Below are 16 crystals of space group I4_1/amd that contain oxygen with their Poisson's ratio, elastic constant C44 and entropy at 298 K. The values come from PBEsol calculations in VASP 6.6.1.

```
crystal	Poisson's ratio	C44 (GPa)	entropy at 298 K (J/(K·mol of atoms))
ScPO4	0.2824	98.98	13.96
LiTiO2	0.2058	106.34	14.34
LuPO4	0.3009	81.56	16.57
ScAsO4	0.3004	82.14	17.66
LaPO4	0.3622	46.38	17.97
MgZnO2	0.2704	111.29	18.80
YAsO4	0.3179	62.09	19.12
YVO4	0.3366	45.88	19.25
ZrTiO4	0.3745	31.46	19.32
LuAsO4	0.3091	69.12	20.11
CaCrO4	0.3314	32.41	20.25
LuVO4	0.3342	46.49	20.39
LaVO4	0.3641	34.36	21.26
YTaO4	0.3593	29.33	23.13
CaWO4	0.3464	21.15	23.86
SrCu2O2	0.3449	24.12	30.51
```

MgZnO2 has the highest elastic constant C44 in the table (111.29 GPa) and CaWO4 the lowest (21.15 GPa). Crystals with a higher Poisson's ratio mostly have a lower elastic constant C44. Compare LaVO4 with SrCu2O2: the Poisson's ratio is 0.3641 and 0.3449 respectively, so LaVO4 has the higher Poisson's ratio, yet its elastic constant C44 is higher (34.36 GPa against 24.12 GPa).